### Table of volume per atom, density of states near the Fermi level, minimum optical phonon frequency and maximum zone-centre phonon frequency without LO shift for crystals that contain titanium

Listed below are 6 crystals that contain titanium with their volume per atom, density of states near the Fermi level, minimum optical phonon frequency and maximum zone-centre phonon frequency without LO shift. These are calculated values, obtained with PBEsol in GPAW.

```
crystal             volume per atom (Å³)  DOS within 0.2 eV of the Fermi level (states/eV per atom)  min. optical phonon at Γ (cm⁻¹)  max. phonon at Γ, no LO shift (cm⁻¹)
TiSi2 (Fddd)                       13.85                                                       0.36                           188.14                                 441.8
TiAl5Co (P4/mmm)                   15.04                                                       0.40                           194.35                                 383.2
Ti2MnCo (P4/mmm)                   12.63                                                       0.50                           151.01                                 363.3
TiMoSi2 (P-6m2)                    14.57                                                       0.51                           175.84                                 426.7
TiTaW2Mo4 (P4/mmm)                 15.61                                                       0.57                           119.36                                 297.4
Ti2SiGe (Pmmm)                     14.88                                                       0.58                            90.67                                 368.0
```

Crystals with a higher minimum optical phonon frequency tend, on the whole, to have a lower density of states near the Fermi level. An exception can be seen in TiAl5Co, whose minimum optical phonon frequency (194.35 cm⁻¹) is higher than that of TiSi2 (188.14 cm⁻¹), while its density of states near the Fermi level (0.40 states/eV per atom) is higher than that of TiSi2 (0.36 states/eV per atom). At 0.58 states/eV per atom, the density of states near the Fermi level of Ti2SiGe is the highest in the table. That of TiSi2, at 0.36 states/eV per atom, is the lowest.